We calculated the distance to the site's neighbours and change in volume per atom of 10 point defects in crystals that contain arsenic with PBE in Quantum ESPRESSO 7.5, and the table collects the results.

| crystal | crystal structure | defect | mean distance to neighbours (Å) | change in volume (%) |
|---|---|---|---|---|
| CaCo2As2 | I4/mmm | 10% Ge | 2.3440 | −0.1 |
| Al5GaAsP5 | Cm | 20% S | 2.4223 | −0.7 |
| Ga2InAs2P | P3m1 | 25% Si | 2.4239 | −0.7 |
| GaIn5As4P2 | Cm | Al-doped, cell of 24 atoms | 2.4684 | −2.0 |
| Ga2In3As2P3 | Cm | S-doped, cell of 30 atoms | 2.6192 | 1.3 |
| Ga5SbAs2P2 | R3m | Hg-doped, cell of 30 atoms | 2.6242 | 0.8 |
| AlIn2As3 | P3m1 | Sn-doped, cell of 24 atoms | 2.7443 | 3.0 |
| In3SbAs2 | I-4m2 | Te-doped, cell of 30 atoms | 2.9408 | 1.0 |
| Ga2In3As5 | I-4m2 | 20% Te | 2.9418 | 8.8 |
| In2AsP | P2_13 | 25% Te | 2.9780 | 6.0 |

Comparing any two crystals, the one with the larger change in volume per atom usually has the larger distance to the site's neighbours too. CaCo2As2 with 10% Ge and Al-doped GaIn5As4P2 go against this tendency: CaCo2As2 with 10% Ge has the larger change in volume per atom (−0.1 % against −2.0 %), yet its distance to the site's neighbours, 2.3440 Å, is smaller than that of Al-doped GaIn5As4P2, 2.4684 Å.